Crystals of four elements: calculated band gaps

This table contains 12 crystals of four elements. Their band gaps were computed in GPAW 26.7.0 with SCAN. Prior to these calculations, all structures were relaxed with r2SCAN. The mean atomic mass is included for reference and follows from the formula rather than from the calculations.

| crystal | structure | mean atomic mass (u) | band gap (eV) |
|---|---|---|---|
| ZrSiN2O | Cc | 33 | 3.81 |
| Na2GaInS4 | I-4 | 45 | 2.78 |
| KScSn2O6 | Amm2 | 42 | 2.01 |
| HfTiGe2O6 | Fm-3m | 47 | 1.93 |
| AlGaIn2S6 | P1 | 52 | 1.91 |
| FeSbO2F2 | C2/c | 41 | 1.21 |
| GaInCu2Se4 | I-4 | 78 | 0.22 |
| ZnIn2SnSb4 | Amm2 | 113 | 0.00 |
| SrAg4CS | P-6m2 | 80 | 0.00 |
| In2Ag2Au3Sb3 | Pm | 140 | 0.00 |
| Ta2Mo2Si5Ge3 | Amm2 | 76 | 0.00 |
| Ba2TaFeO6 | P4/mmm | 61 | 0.00 |

A tendency is seen for the mean atomic mass to fall as the band gap rises: a larger band gap mostly goes with a lower mean atomic mass. Against the trend, a larger band gap is found for Na2GaInS4 than for FeSbO2F2 (2.78 eV and 1.21 eV), whereas the mean atomic mass of Na2GaInS4 is higher: 45 u, compared with 41 u.